Below are Debye temperature, elastic constant C13 and minimum direct gap of 7 crystals of space group R3m. They come from PBE+D3(BJ) calculations run in CP2K.

```json
[
  {"crystal": "ZnHgS2", "elastic Debye temperature (K)": 219, "C13 (GPa)": 46.75, "minimum direct gap (eV)": 0.385},
  {"crystal": "InAlSb2", "elastic Debye temperature (K)": 232, "C13 (GPa)": 26.45, "minimum direct gap (eV)": 0.396},
  {"crystal": "GaBSbAs", "elastic Debye temperature (K)": 380, "C13 (GPa)": 33.07, "minimum direct gap (eV)": 0.805},
  {"crystal": "AlBSbAs", "elastic Debye temperature (K)": 413, "C13 (GPa)": 32.59, "minimum direct gap (eV)": 1.302},
  {"crystal": "AlInP2", "elastic Debye temperature (K)": 376, "C13 (GPa)": 41.43, "minimum direct gap (eV)": 1.562},
  {"crystal": "Al5As3P2", "elastic Debye temperature (K)": 440, "C13 (GPa)": 39.39, "minimum direct gap (eV)": 2.165},
  {"crystal": "Al4AsP3", "elastic Debye temperature (K)": 496, "C13 (GPa)": 42.82, "minimum direct gap (eV)": 2.268}
]
```

No clear pattern links the minimum direct gap to the elastic constant C13 in this set. For the elastic constant C13, InAlSb2 marks the low end of the table and ZnHgS2 the high end.